For 12 crystals that contain selenium, densities of states near the Fermi level were computed with PBE+D3(BJ), using CP2K, and are collected below. The mean atomic mass is not a calculated result but follows directly from the formula.

```json
[
  {"crystal": "Cd3TeSe2 (P-3m1)", "DOS within 0.2 eV of the Fermi level (states/eV per atom)": 0.23, "mean atomic mass (u)": 103.80},
  {"crystal": "GaAgSeS (P-6m2)", "DOS within 0.2 eV of the Fermi level (states/eV per atom)": 0.43, "mean atomic mass (u)": 72.16},
  {"crystal": "Ga2Au2Se3S (P3m1)", "DOS within 0.2 eV of the Fermi level (states/eV per atom)": 0.31, "mean atomic mass (u)": 100.29},
  {"crystal": "AlAgSeO (Pmm2)", "DOS within 0.2 eV of the Fermi level (states/eV per atom)": 0.13, "mean atomic mass (u)": 57.46},
  {"crystal": "GaCuSeS (P-6m2)", "DOS within 0.2 eV of the Fermi level (states/eV per atom)": 0.17, "mean atomic mass (u)": 61.08},
  {"crystal": "In2SeS2 (P-3m1)", "DOS within 0.2 eV of the Fermi level (states/eV per atom)": 0.39, "mean atomic mass (u)": 74.55},
  {"crystal": "CdPbTeSe (Amm2)", "DOS within 0.2 eV of the Fermi level (states/eV per atom)": 0.13, "mean atomic mass (u)": 131.55},
  {"crystal": "AgSe (zinc blende)", "DOS within 0.2 eV of the Fermi level (states/eV per atom)": 0.90, "mean atomic mass (u)": 93.42},
  {"crystal": "GaSbTe2Se (R3m)", "DOS within 0.2 eV of the Fermi level (states/eV per atom)": 0.19, "mean atomic mass (u)": 105.13},
  {"crystal": "AuSbSeS (R3m)", "DOS within 0.2 eV of the Fermi level (states/eV per atom)": 0.69, "mean atomic mass (u)": 107.44},
  {"crystal": "GaAgSeS (P3m1)", "DOS within 0.2 eV of the Fermi level (states/eV per atom)": 0.41, "mean atomic mass (u)": 72.16},
  {"crystal": "AgSe2N (Imm2)", "DOS within 0.2 eV of the Fermi level (states/eV per atom)": 0.50, "mean atomic mass (u)": 69.95}
]
```

Mean density of states near the Fermi level: 0.18 states/eV per atom for the 3 crystals that contain tellurium, 0.44 states/eV per atom for all others. No clear relation between density of states near the Fermi level and mean atomic mass shows up in this table.